## Results for crystals of space group P-6m2 that contain nickel: density of states near the Fermi level, lattice parameter a and density

For 7 crystals of space group P-6m2 that contain nickel I calculated the density of states near the Fermi level, lattice parameter a and density with PBEsol, using SIESTA 5.4.2. The results are in the table. The mean atomic mass was not a result of the calculations but followed from the formula.

```
crystal    DOS within 0.2 eV of the Fermi level (states/eV per atom)  a (Å)  mean atomic mass (u)  density (g/cm³)
Ni4Si3Ge3                                                       0.29  3.740                 53.69            6.487
HfTaNi6                                                         0.48  5.132                 88.95           12.207
Al3Ni2Cu3                                                       0.48  4.014                 48.62            6.252
In2Ni3Cu                                                        0.49  5.105                 78.21            8.378
Ni3Ag3Sn2                                                       0.63  5.671                 92.14            9.907
Ni2TeSe                                                         0.64  3.836                 80.99            8.246
Ni6WMo                                                          0.88  5.029                 78.99           11.389
```

HfTaNi6 had the highest density in the table (12.207 g/cm³), and Al3Ni2Cu3 had the lowest density (6.252 g/cm³). Crystals with a higher density mostly had a higher mean atomic mass as well. This did not hold for HfTaNi6 compared with Ni3Ag3Sn2. With a higher density of 12.207 g/cm³ against 9.907 g/cm³, HfTaNi6 still had a lower mean atomic mass, 88.95 u against 92.14 u. Although the atoms of Ni3Ag3Sn2 were heavier on average, its density was lower than that of HfTaNi6. The volume per atom explained this: 15.444 Å³ for Ni3Ag3Sn2 compared with 12.100 Å³ for HfTaNi6. Since density is mass over that volume, the extra room outweighed the heavier atoms.